For 8 crystals of space group Pmc2_1, mean nearest-neighbour distance and lattice parameter b were calculated with r2SCAN+D3(BJ)-ATM in the unnamed plane-wave code, and the table gives the results.

```
crystal  mean nearest-neighbour distance (Å)  b (Å)
H4CSN2                                 1.142   5.49
ZnAlNO                                 1.860   5.50
MgZnO2                                 1.959   5.60
AlCdNO                                 1.916   6.00
CaAlNO                                 1.935   6.26
MgZnS2                                 2.355   6.77
MgZnSe2                                2.475   7.10
Zr2S3O                                 2.411   7.42
```

Broadly, mean nearest-neighbour distance rises with lattice parameter b. The tendency fails for AlCdNO and MgZnO2: lattice parameter b 6.00 Å against 5.60 Å, mean nearest-neighbour distance 1.916 Å against 1.959 Å. The crystal with the larger lattice parameter b, AlCdNO, has the smaller mean nearest-neighbour distance. With lattice parameter b 5.49 Å for H4CSN2 and 5.50 Å for ZnAlNO, the two are close, yet their mean nearest-neighbour distances differ clearly: 1.142 Å against 1.860 Å. For MgZnO2 1.959 Å, MgZnS2 2.355 Å, MgZnSe2 2.475 Å, which differ only in one element from the same group, the mean nearest-neighbour distance rises steadily. Of all entries, MgZnSe2 has the largest mean nearest-neighbour distance (2.475 Å) and H4CSN2 the smallest (1.142 Å).